Debye temperature and band gap of crystals that contain aluminium

This data set holds 17 crystals that contain aluminium with their Debye temperature and band gap, all calculated with PBEsol using the unnamed plane-wave code.

| crystal | structure | elastic Debye temperature (K) | band gap (eV) |
|---|---|---|---|
| Y2ScAlO6 | R3 | 572.83 | 4.43 |
| YScAlGaN4 | Cm | 555.22 | 1.23 |
| Al4SbAs3 | Amm2 | 349.60 | 0.71 |
| Al3Ga2InSb6 | Pm | 253.99 | 0.47 |
| Y2Sc4AlGaN8 | Cmmm | 739.08 | 0.37 |
| AlGa2Sb2As | C222_1 | 285.90 | 0.36 |
| Al2CoCu | Cmme | 565.42 | 0.00 |
| Ti6AlSnC2 | Fm-3m | 539.84 | 0.00 |
| AlGaBSb3 | Imm2 | 297.61 | 0.00 |
| Hf2AlN | R-3m | 394.87 | 0.00 |
| Mn2Al | I4/mmm | 678.06 | 0.00 |
| NbAlCo2 | P4/mmm | 509.77 | 0.00 |
| TaAlCoRh | P4mm | 422.75 | 0.00 |
| Ba2AlOsSe6 | Fm-3m | 213.65 | 0.00 |
| TiAlIrRu | P4mm | 446.41 | 0.00 |
| TiNbAl6 | Cmmm | 660.58 | 0.00 |
| Al6Co3PtRu2 | P4/mmm | 504.42 | 0.00 |

Y2Sc4AlGaN8 came out with the highest Debye temperature (739.08 K), while Ba2AlOsSe6 had the lowest (213.65 K). No clear connection between the Debye temperature and the band gap appeared in these data.